Calculated values of maximum shift of a host atom and outward shift of the neighbours for 10 germanium vacancies in crystals that contain germanium are given below. All runs used PET-MAD-S 1.6 in UPET.

| crystal | crystal structure | defect | max. shift of a host atom (Å) | mean outward shift of neighbours (Å) |
|---|---|---|---|---|
| Si2Ge | C2/m | Ge vacancy, −3% biaxial strain in the (001) plane, cell of 35 atoms | 0.508 | -0.356 |
| Si5Ge2 | R3m | Ge vacancy (site 2 of 4), cell of 41 atoms | 2.239 | -0.613 |
| Si7Ge | R3 | Ge vacancy, cell of 31 atoms | 1.190 | -0.435 |
| Si5Ge | Pm | Ge vacancy (site 2 of 2), cell of 23 atoms | 0.210 | -0.113 |
| Ge2Sn | P3m1 | Ge vacancy (next to 1 Ge and 3 Sn), cell of 23 atoms | 0.360 | -0.354 |
| WGe2 | I4/mmm | Ge vacancy, cell of 47 atoms | 0.476 | -0.079 |
| TiPdGe | P-62m | Ge vacancy (next to 6 Pd and 3 Ti), cell of 26 atoms | 0.356 | -0.180 |
| GeSn | zinc blende | Ge vacancy, cell of 31 atoms | 0.408 | -0.408 |
| TaGe2 | P6_222 | Ge vacancy, cell of 26 atoms | 0.271 | -0.062 |
| NbGe2 | P6_222 | Ge vacancy, cell of 26 atoms | 0.204 | -0.025 |

The outward shift of the neighbours was largest for the Ge vacancy in NbGe2 (-0.025 Å) and smallest for the Ge vacancy in Si5Ge2 (-0.613 Å). A larger maximum shift of a host atom tended to go with a smaller outward shift of the neighbours in this table.

One case ran the other way: the Ge vacancy in WGe2, with the larger maximum shift of a host atom (0.476 Å against 0.360 Å for the Ge vacancy in Ge2Sn), had an outward shift of the neighbours of -0.079 Å, larger than the -0.354 Å of the Ge vacancy in Ge2Sn. The mean outward shift of the neighbours was -0.379 Å among the 4 crystals that contain silicon and -0.185 Å among the rest.